**Calculated density and Fermi velocity of crystals of space group P3m1**

Calculations with LDA in CP2K gave the density and Fermi velocity of 12 crystals of space group P3m1, which are collected in this table.

| crystal | density (g/cm³) | mean Fermi velocity (×10⁵ m/s) |
|---|---|---|
| InSn | 7.61 | 10.020 |
| Co2IN | 7.54 | 2.149 |
| In2AsN | 6.34 | 3.905 |
| AgInTe2 | 6.06 | 2.902 |
| Ge3C | 5.88 | 4.579 |
| InAgSe2 | 5.87 | 2.863 |
| CuSbSe2 | 5.78 | 4.076 |
| CdSiSb2 | 5.38 | 4.282 |
| AlBSbAs | 4.85 | 5.117 |
| BSbP2 | 4.71 | 7.449 |
| MgGeAs2 | 4.17 | 2.951 |
| MgSiAs2 | 3.58 | 3.027 |

The densities did not follow the Fermi velocities in any clear way. Although AgInTe2 and MgGeAs2 were almost equal in Fermi velocity (2.902 ×10⁵ m/s and 2.951 ×10⁵ m/s), their density was not: 6.06 g/cm³ for AgInTe2 and 4.17 g/cm³ for MgGeAs2.